Here are 11 sheets that contain platinum. Their mean nearest-neighbour distance and layer spacing were calculated with PET-MAD-S 1.6+D3(BJ) in UPET.

```
crystal                    form  mean nearest-neighbour distance (Å)  layer spacing (Å)
PtO2                   4 layers                                 2.03               4.09
PdPt3S8                2 layers                                 2.39               5.33
Pt2SnS6                2 layers                                 2.41               5.46
HfPt2S6                2 layers                                 2.41               5.47
PtSnS4                 3 layers                                 2.42               5.50
TiPt2Se4S2             2 layers                                 2.44               5.76
ZrPtSe2S2              2 layers                                 2.48               5.92
Hf4PtSe2S8             2 layers                                 2.51               5.95
PtS2         parallel, S over S                                 2.39               6.06
Tl2Pt4Bi3I3            2 layers                                 2.75               6.09
HfPtSe4                2 layers                                 2.57               6.11
```

The mean nearest-neighbour distance ranges from 2.03 Å for PtO2 to 2.75 Å for Tl2Pt4Bi3I3. A larger layer spacing usually goes with a larger mean nearest-neighbour distance. PtS2 breaks the pattern relative to PtSnS4, with a larger layer spacing (6.06 Å vs 5.50 Å) but a smaller mean nearest-neighbour distance (2.39 Å vs 2.42 Å).